Gallium vacancies: density of states near the Fermi level and defect formation energy

Here are density of states near the Fermi level and defect formation energy for 11 gallium vacancies. Every value was calculated with r2SCAN, using GPAW 26.7.0.

```
crystal   crystal structure                                      defect  DOS within 0.4 eV of the Fermi level (states/eV per atom)  defect formation energy (eV)
Nb3Ga                 Pm-3n                Ga vacancy, cell of 31 atoms                                                       1.07                         2.979
GaRu              CsCl type                Ga vacancy, cell of 31 atoms                                                       0.88                         2.598
GaMo2C             P6_3/mmc                Ga vacancy, cell of 31 atoms                                                       0.54                         1.941
Nb3Ga2               P4/mbm                Ga vacancy, cell of 29 atoms                                                       0.51                         3.559
YGa2                 P6/mmm                Ga vacancy, cell of 23 atoms                                                       0.46                         1.864
GaCuS2                 R-3m                Ga vacancy, cell of 27 atoms                                                       0.43                         1.521
Ga6Bi5Sb               Pmm2  Ga vacancy (site 2 of 4), cell of 23 atoms                                                       0.34                         1.611
AlGaCu         half-Heusler                Ga vacancy, cell of 23 atoms                                                       0.29                         1.884
Ga2Cu                P4/mmm                Ga vacancy, cell of 23 atoms                                                       0.29                         0.981
NaLiGa8                C2/m  Ga vacancy (site 4 of 4), cell of 29 atoms                                                       0.26                         0.817
CaGa2Sb2               R-3m                Ga vacancy, cell of 34 atoms                                                       0.20                         1.830
```

Of all entries, the Ga vacancy in Nb3Ga2 shows the highest defect formation energy, 3.559 eV, and the Ga vacancy in NaLiGa8 the lowest, 0.817 eV. There is a tendency for defect formation energy and density of states near the Fermi level to rise together: where the defect formation energy is higher, the density of states near the Fermi level is usually higher too. The Ga vacancy in AlGaCu goes against this: its defect formation energy is higher than that of the Ga vacancy in GaCuS2 (1.884 eV against 1.521 eV), yet its density of states near the Fermi level is lower, 0.29 states/eV per atom against 0.43 states/eV per atom.

Each defect is neutral, and the energies assume atoms are exchanged with the pure elements.